# Computed densities of states near the Fermi level for a set of crystals that contain silicon

What follows is a table of densities of states near the Fermi level for 16 crystals that contain silicon, computed with PySCF 2.15.1 at the PW91 level. Structural relaxation was done in a separate, earlier step with PBEsol, and the values here were computed on the resulting structures. The mean atomic mass listed here follows from the formula and is therefore independent of the calculations.

```
crystal,structure,mean atomic mass (u),DOS within 0.2 eV of the Fermi level (states/eV per atom)
VSi2,P6_422,35.7,0.575
Ta2Si,I4/mcm,130.0,0.559
NbCrSi,P-62m,57.7,0.523
Nb2V2SiGe,P4mm,64.7,0.518
WMoSi2,P-3m1,84.0,0.471
Hf2V2SiGe,P4mm,93.3,0.426
SiPbSb2,R3m,119.7,0.396
SiPbBi2,R3m,163.3,0.393
SiGe,NiAs type,50.4,0.360
CoSi2,fluorite,38.4,0.340
PdSi,P2_13,67.3,0.307
Pt2SiGe,Pmn2_1,122.7,0.233
PtSi,P2_13,111.6,0.224
WSiGe,C2/m,94.9,0.175
W2Si3Ge,Amm2,87.4,0.124
SiGe4Sn3,P-43m,84.3,0.023
```

- Among the crystals listed, the highest density of states near the Fermi level belongs to VSi2 (0.575 states/eV per atom) and the lowest density of states near the Fermi level to SiGe4Sn3 (0.023 states/eV per atom).
- There is no evident connection between the mean atomic mass and the density of states near the Fermi level of the crystals listed here.
- A close match in mean atomic mass does not imply a close match in density of states near the Fermi level, as the comparison of WMoSi2 and SiGe4Sn3 shows: their mean atomic masses are 84.0 u and 84.3 u, their densities of states near the Fermi level 0.471 states/eV per atom and 0.023 states/eV per atom.
- Averaged over the 3 crystals that contain vanadium, the density of states near the Fermi level is 0.506 states/eV per atom. For the remaining crystals the mean is 0.318 states/eV per atom.